# Crystals that contain copper: refractive index at 193 nm and formation energy

Here are the refractive index at 193 nm and formation energy for 11 crystals that contain copper. All values were calculated with PBEsol, using VASP 6.6.1.

| crystal | refractive index at 193 nm | formation energy (eV/atom) |
|---|---|---|
| InCuSe2 (P-4m2) | 1.95 | -0.41 |
| Sc2CuAgS4 (P222_1) | 1.79 | -1.13 |
| Ti2Cu3 (P4/nmm) | 1.04 | -0.13 |
| La2CuO4 (I4/mmm) | 2.34 | -2.68 |
| Cu2HgSnTe4 (I-4) | 1.27 | -0.12 |
| AlCuTe2 (R3m) | 1.34 | -0.23 |
| Cu3Mo2 (P4/nmm) | 1.00 | 0.18 |
| Zn2Cu4GeSnSe8 (Amm2) | 1.97 | -0.35 |
| ScCuS2 (P-4m2) | 1.77 | -1.17 |
| CdCu2GeSe4 (I-42m) | 2.05 | -0.32 |
| Ta2Cu3 (P4/nmm) | 1.43 | 0.09 |

The refractive index at 193 nm and the formation energy mostly move in opposite directions here: when the refractive index at 193 nm is higher, the formation energy tends to be lower. CdCu2GeSe4 and ScCuS2 go against this. The refractive index at 193 nm of CdCu2GeSe4 is higher (2.05 against 1.77), but its formation energy is higher than that of ScCuS2 (-0.32 eV/atom against -1.17 eV/atom). Of all the crystals here, La2CuO4 has the highest refractive index at 193 nm (2.34), while Cu3Mo2 has the lowest (1.00). Taking the 3 crystals that contain selenium on their own, their refractive index at 193 nm averages 1.99, against 1.50 for the rest.